## Computed density of states near the Fermi level and lattice parameter a for crystals of space group Pm-3m that contain carbon

The following table contains calculated values of the density of states near the Fermi level and lattice parameter a for 12 crystals of space group Pm-3m that contain carbon. The calculations were performed in VASP 6.6.1 with r2SCAN. The values of mean atomic mass were taken from the formulas and are not outputs of the calculations.

```
crystal  DOS within 0.2 eV of the Fermi level (states/eV per atom)  a (Å)  mean atomic mass (u)
Ni3PbC                                                       0.632   3.92                    79
Zr3HfC4                                                      0.106   4.69                    63
Ni3HgC                                                       0.753   3.85                    78
Hf3MoC4                                                      0.328   4.56                    85
ZrV3C4                                                       0.544   4.31                    37
TiTa3C4                                                      0.290   4.44                    80
Mn3AlC                                                       0.548   3.96                    41
Lu3InC                                                       0.095   4.77                   130
Cu3HgC                                                       0.275   3.98                    81
Hf3VC4                                                       0.298   4.54                    79
W3SnC                                                        0.515   4.20                   136
ScAg3C                                                       0.786   4.34                    76
```

The density of states near the Fermi level ranges from 0.095 states/eV per atom for Lu3InC to 0.786 states/eV per atom for ScAg3C. As a rule, though not without exceptions, the crystals with the higher density of states near the Fermi level are those with the smaller lattice parameter a. The tendency is not followed by Hf3MoC4 and Cu3HgC. Here Hf3MoC4 has the higher density of states near the Fermi level, 0.328 states/eV per atom compared with 0.275 states/eV per atom, while its lattice parameter a of 4.56 Å is larger than the value of 3.98 Å for Cu3HgC.